Below are the bulk modulus and mean nearest-neighbour distance of 9 crystals of space group Cm that contain selenium. All values come from PET-OMAD-S+D3(BJ) calculations run in UPET.

| crystal | bulk modulus (GPa) | mean nearest-neighbour distance (Å) |
|---|---|---|
| Zn6Se5S | 70 | 2.37 |
| WMo2Se4S2 | 74 | 2.45 |
| Mo4TeSe4S3 | 72 | 2.46 |
| Cd6SeS5 | 63 | 2.51 |
| Mo5Te3Se7 | 70 | 2.54 |
| In8Se5S3 | 35 | 2.56 |
| W4Te3Se5 | 70 | 2.56 |
| GeSnBi4Se8 | 40 | 2.80 |
| Bi2Sb2Te2Se3S | 46 | 2.81 |

Where the bulk modulus is higher, the mean nearest-neighbour distance is mostly smaller. Compare Mo4TeSe4S3 and Zn6Se5S: the bulk modulus is 72 GPa for Mo4TeSe4S3 and 70 GPa for Zn6Se5S, while the mean nearest-neighbour distance is 2.46 Å and 2.37 Å. So the crystal with the higher bulk modulus here has the larger mean nearest-neighbour distance. Bi2Sb2Te2Se3S has the largest mean nearest-neighbour distance, 2.81 Å, while Zn6Se5S has the smallest, 2.37 Å.